Band gaps across crystals of the CdI2 type

For 6 crystals of the CdI2 type, the band gaps were calculated with GLLB-SC using GPAW 26.7.0, and the results are collected below. The structures used here come from an earlier relaxation with HSE06+D3. Keep in mind that the mean atomic mass comes straight from the formula, not from the calculations.

| crystal | band gap (eV) | mean atomic mass (u) |
|---|---|---|
| SnS2 | 2.9 | 60.9 |
| HfSe2 | 1.2 | 112.1 |
| ZrSe2 | 1.1 | 83.1 |
| SiS2 | 2.6 | 30.7 |
| ZrS2 | 2.2 | 51.8 |
| PtS2 | 1.0 | 86.4 |

The band gap mostly falls as the mean atomic mass rises. It does not hold for SnS2 and SiS2. Here the crystal with the higher mean atomic mass, SnS2 (60.9 u against 30.7 u), is also the one whose band gap is larger (2.9 eV against 2.6 eV). The band gap ranges from 1.0 eV for PtS2 up to 2.9 eV for SnS2.